Crystals with the half-Heusler structure: calculated lattice parameter a, minimum optical phonon frequency and bulk modulus

The table lists the lattice parameter a, minimum optical phonon frequency and bulk modulus of 11 crystals with the half-Heusler structure, as calculated with PBE in ABINIT.

```
crystal,a (Å),min. optical phonon at Γ (cm⁻¹),bulk modulus (GPa)
TiNiGe,5.6669,234.9,145
ZrCoP,5.7033,253.2,166
ZrCoAs,5.8401,211.9,151
HfNiGe,5.8705,189.5,143
TaFeSb,5.9529,175.6,174
NbFeSb,5.9567,200.6,165
NaLiS,6.2275,229.2,33
AlInAu,6.3738,140.0,78
ScPdSb,6.3797,162.0,99
ScPtSb,6.3885,149.6,113
AlInHg,6.7110,109.4,41
```

Where the bulk modulus is higher, the lattice parameter a is mostly smaller. One exception is given by TaFeSb, whose bulk modulus (174 GPa) is higher than that of TiNiGe (145 GPa) while its lattice parameter a (5.9529 Å) is larger than that of TiNiGe (5.6669 Å). The lowest bulk modulus was calculated for NaLiS and the highest for TaFeSb, with values of 33 GPa and 174 GPa respectively.